For 11 point defects in crystals that contain yttrium, the outward shift of the neighbours, maximum atomic spin moment and defect formation energy were calculated with VASP at the r2SCAN level and are given in the table.

```
crystal    crystal structure                                     defect  mean outward shift of neighbours (Å)  max. spin moment of an atom (μB)  defect formation energy (eV)
YNbO4                   C2/c                Y vacancy, cell of 23 atoms                                   0.2                               0.5                        15.935
Y2TaNbO8                  C2  Y vacancy (site 1 of 2), cell of 23 atoms                                   0.2                               0.6                        15.738
YClO                  P4/nmm                Y vacancy, cell of 23 atoms                                   0.1                               0.5                        14.111
LaYO3                   P3m1                Y vacancy, cell of 29 atoms                                   0.1                               0.6                        13.943
LaYAl2O6                Imm2                Y vacancy, cell of 39 atoms                                   0.2                               0.4                        13.152
YScO3                 P2_1/m                Y vacancy, cell of 29 atoms                                   0.3                               0.4                        12.968
YAuO2               P6_3/mmc                Y vacancy, cell of 31 atoms                                   0.3                               0.3                        12.768
YInO3                    R32               In vacancy, cell of 29 atoms                                   0.3                               0.5                         9.387
Y3C2I                  P-3m1  Y vacancy (6-fold site), cell of 23 atoms                                   0.1                               0.3                         7.678
YSc2InN4                R-3m               In vacancy, cell of 31 atoms                                   0.1                               0.1                         5.662
Na3CaYSe4              P-43m         Ca-on-Y antisite, cell of 36 atoms                                   0.1                               0.1                         1.893
```

The defect formation energy is highest for the Y vacancy in YNbO4 (15.935 eV) and lowest for the Ca-on-Y antisite in Na3CaYSe4 (1.893 eV). For most crystals in the table, a higher defect formation energy corresponds to a larger maximum atomic spin moment. One exception is the Y vacancy in YNbO4. Its defect formation energy is higher than that of the Y vacancy in LaYO3 (15.935 eV against 13.943 eV), but its maximum atomic spin moment, 0.5 μB, is smaller than that of the Y vacancy in LaYO3, 0.6 μB. The 8 crystals that contain oxygen have a mean defect formation energy of 13.500 eV. For the others, the mean is 5.078 eV. The energies listed are for neutral defects, where atoms are exchanged with the pure elements.